# Crystals that contain arsenic: elastic constant C33 and longitudinal speed of sound

Here we compare elastic constant C33 and longitudinal speed of sound for 10 crystals that contain arsenic. The values come from calculations with PET-OMat-S+D3(BJ), run in UPET.

| crystal | C33 (GPa) | longitudinal speed of sound (km/s) |
|---|---|---|
| Al4As3P (R3m) | 149.77 | 6.19 |
| In6As5N (P31m) | 117.18 | 4.04 |
| Ga2AsP (P3m1) | 160.31 | 5.24 |
| InAs (wurtzite) | 105.92 | 3.94 |
| Al5AsP4 (I-4) | 125.55 | 7.37 |
| Ga4In4Sb4AsP3 (P3m1) | 117.18 | 4.15 |
| In7Sb3As4 (R3m) | 86.25 | 3.62 |
| MgCdSn2As4 (I-4) | 67.05 | 3.96 |
| Al2InAs2N (I-4m2) | 93.69 | 5.23 |
| AlIn2As2P (I-4m2) | 88.37 | 4.67 |

Elastic constant C33 spans from 67.05 GPa for MgCdSn2As4 to 160.31 GPa for Ga2AsP. So Ga2AsP has the highest elastic constant C33 and MgCdSn2As4 the lowest elastic constant C33. Elastic constant C33 and longitudinal speed of sound tend to move together. Where the elastic constant C33 is higher, the longitudinal speed of sound is mostly higher.

Take In6As5N and Al2InAs2N. In6As5N has the higher elastic constant C33, 117.18 GPa against 93.69 GPa. But its longitudinal speed of sound is lower, 4.04 km/s against 5.23 km/s. This is not the only exception. Ga2AsP has a higher elastic constant C33 than Al5AsP4, at 160.31 GPa against 125.55 GPa. But the longitudinal speed of sound of Ga2AsP is lower than that of Al5AsP4: 5.24 km/s compared with 7.37 km/s.